Here are 6 crystals of space group Cc with their formation energy, density and band gap. The values come from PBE calculations run in GPAW 26.7.0. No calculation is behind the mean atomic mass. It is read off the formula.

| crystal | formation energy (eV/atom) | mean atomic mass (u) | density (g/cm³) | band gap (eV) |
|---|---|---|---|---|
| Al2GaP3 | -0.5613 | 36 | 2.847 | 1.68 |
| CsGaTeS | -0.9015 | 91 | 3.859 | 2.24 |
| AlGa2As3 | -0.3907 | 65 | 4.540 | 0.69 |
| ZnCdHgTe3 | -0.3693 | 127 | 6.237 | 0.23 |
| NaHgAsS3 | -0.4506 | 66 | 4.394 | 1.68 |
| SiGeCSO | -0.4657 | 32 | 3.079 | 2.30 |

The highest formation energy belongs to ZnCdHgTe3 (-0.3693 eV/atom), the lowest to CsGaTeS (-0.9015 eV/atom). There is a rough trend. A higher density usually comes with a higher formation energy. CsGaTeS and Al2GaP3 go against this. CsGaTeS has the higher density of the two (3.859 g/cm³ against 2.847 g/cm³), yet its formation energy is lower: -0.9015 eV/atom against -0.5613 eV/atom. For the 3 crystals that contain gallium, the formation energy averages -0.6178 eV/atom. The others average -0.4285 eV/atom.